Distance to the site's neighbours and change in volume per atom across point defects in crystals that contain oxygen

This table holds distance to the site's neighbours and change in volume per atom for 7 point defects in crystals that contain oxygen, all calculated in SevenNet at the SevenNet-0+D3(BJ) level.

| crystal | crystal structure | defect | mean distance to neighbours (Å) | change in volume (%) |
|---|---|---|---|---|
| LaClO | P4/nmm | Te-doped, cell of 24 atoms | 3.5332 | 2.1 |
| BaSr7Ti8O24 | Pm-3m | Na-doped, cell of 40 atoms | 2.7897 | -0.3 |
| LuVO4 | I4_1/a | 6.25% Se | 2.3401 | 6.0 |
| MgZn2CdO4 | R3m | 25% N, +0.75% biaxial strain in the (0001) plane | 2.0111 | -0.3 |
| TiGe3O8 | C2/m | 11.1% Bi | 2.1694 | 4.5 |
| ScNbSi2O8 | I-4m2 | Ga-doped, cell of 36 atoms | 1.8077 | 2.3 |
| HfGeSn2O8 | Cmm2 | Bi-doped, cell of 24 atoms | 2.2267 | 3.7 |

The table gives no clear connection between distance to the site's neighbours and change in volume per atom. At the top of the distance to the site's neighbours range is Te-doped LaClO with 3.5332 Å. At the bottom is Ga-doped ScNbSi2O8 with 1.8077 Å.